## Computed elastic constant C12, formation energy and maximum zone-centre phonon frequency without LO shift for a set of crystals of space group P4/mmm

Listed below are 16 crystals of space group P4/mmm with their elastic constant C12, formation energy and maximum zone-centre phonon frequency without LO shift, as obtained from PET-OMat-S calculations in UPET 0.3.1.

| crystal | C12 (GPa) | formation energy (eV/atom) | max. phonon at Γ, no LO shift (cm⁻¹) |
|---|---|---|---|
| Ti3Ag5 | 122 | 0.068 | 213 |
| Zr2AsN | 145 | -0.913 | 351 |
| La2ZnPt | 50 | -0.697 | 117 |
| AlNi6Pt | 160 | -0.237 | 322 |
| Mn2ZnNi | 126 | -0.013 | 237 |
| LaZnPt2 | 94 | -0.718 | 158 |
| FeNiSi4 | 96 | -0.358 | 372 |
| FeNi2Mo | 76 | -0.001 | 264 |
| MnNi5Ir6 | 134 | -0.002 | 274 |
| LaVZn2 | 52 | 0.046 | 193 |
| Al3Ni12Hg | 150 | -0.262 | 329 |
| AlNiCu2 | 144 | -0.299 | 307 |
| Mn2ZnAg | 46 | 0.176 | 210 |
| CuAg2Rh | 93 | 0.203 | 200 |
| Al2CoPt | 169 | -0.766 | 406 |
| TaAlRu2 | 165 | -0.653 | 351 |

The elastic constant C12 and the maximum zone-centre phonon frequency without LO shift largely increase together: the higher the maximum zone-centre phonon frequency without LO shift, the higher the elastic constant C12 in most cases. One deviation is found for FeNiSi4 and AlNi6Pt. The maximum zone-centre phonon frequency without LO shift is 372 cm⁻¹ for FeNiSi4 and 322 cm⁻¹ for AlNi6Pt, while the elastic constant C12 is 96 GPa and 160 GPa, so the elastic constant C12 of FeNiSi4 is lower despite its higher maximum zone-centre phonon frequency without LO shift. At the upper end of the range of maximum zone-centre phonon frequency without LO shift lies Al2CoPt with 406 cm⁻¹. At the lower end lies La2ZnPt with 117 cm⁻¹.